### Band gap, mean nearest-neighbour distance and ionisation energy of selected films with (100) faces

For 11 films with (100) faces I calculated band gap, mean nearest-neighbour distance and ionisation energy with PBEsol. The runs were done in VASP, and the results are in the table.

| crystal | crystal structure | film | band gap (eV) | mean nearest-neighbour distance (Å) | ionisation energy (eV) |
|---|---|---|---|---|---|
| In5As2P3(100) | I-4m2 | 6.3 Å | 0.41 | 2.560 | 5.046 |
| Ba2ZrS4(100) | I4/mmm | 12.3 Å | 0.82 | 2.658 | 4.515 |
| MgZnHg3Te5(100) | Imm2 | 4.5 Å | 1.51 | 2.693 | 5.213 |
| ZnCd2SeS2(100) | I-4m2 | 8.1 Å | 1.52 | 2.411 | 5.724 |
| MgZn3CdSe5(100) | Imm2 | 6.1 Å | 1.67 | 2.449 | 5.591 |
| Sr2MgWO6(100) | I4/m | 5.6 Å | 2.73 | 1.951 | 4.946 |
| SrLaGaO4(100) | I4mm | 7.7 Å | 2.82 | 2.109 | 4.628 |
| ZrO2(100) | – | 7 Å, O at the surface | 3.41 | 2.012 | 5.887 |
| TaAlO4(100) | C2/m | 17.4 Å | 3.70 | 1.865 | 7.620 |
| HfO2(100) | rutile | 12.0 Å | 3.98 | 2.014 | 7.734 |
| MgF2(100) | rutile | 11.6 Å | 6.46 | 1.957 | 9.522 |

There is a positive tendency between band gap and ionisation energy. Where the band gap is larger, the ionisation energy is mostly higher too. SrLaGaO4(100) and MgZnHg3Te5(100) do not fit the tendency. The band gap of SrLaGaO4(100) is larger (2.82 eV against 1.51 eV), while its ionisation energy is lower (4.628 eV against 5.213 eV). A further exception is Sr2MgWO6(100) against ZnCd2SeS2(100). Sr2MgWO6(100) has 2.73 eV for band gap and ZnCd2SeS2(100) has 1.52 eV, so Sr2MgWO6(100) has the larger band gap, while the ionisation energy of Sr2MgWO6(100) (4.946 eV) is lower than that of ZnCd2SeS2(100) (5.724 eV). Of all entries, MgF2(100) has the highest ionisation energy, at 9.522 eV. Ba2ZrS4(100) has the lowest, at 4.515 eV.